Calculated effective hole mass and band gap of crystals that contain chlorine

The table lists effective hole mass and band gap for 8 crystals that contain chlorine, calculated with PBE in CP2K. All structures were first relaxed with PBEsol and then used as input. Mean atomic mass is given for reference and is fixed by the formula of each crystal.

| crystal | structure | mean atomic mass (u) | hole mass (mₑ) | band gap (eV) |
|---|---|---|---|---|
| Ca5Br8Cl2 | P4/n | 61 | 2.617 | 4.502 |
| Li2Cu2NCl | Immm | 32 | 1.477 | 1.790 |
| Li6ICl5 | Cmmm | 29 | 0.996 | 5.581 |
| Ag6ICl5 | Cmmm | 79 | 0.493 | 0.676 |
| Rb3Ge3I6Br2Cl | Cm | 95 | 0.050 | 0.381 |
| Li2HCl | R-3m | 13 | 0.775 | 4.115 |
| Cs4NaLiSb2Cl12 | I4/mmm | 62 | 0.341 | 1.039 |
| NaCl | rock salt | 29 | 1.285 | 5.170 |

Band gap and effective hole mass tend to move together here. Crystals with a larger band gap mostly show a larger effective hole mass. Li6ICl5 and Ca5Br8Cl2 do not follow this tendency. Li6ICl5 has the larger band gap (5.581 eV against 4.502 eV), but its effective hole mass is smaller (0.996 mₑ against 2.617 mₑ).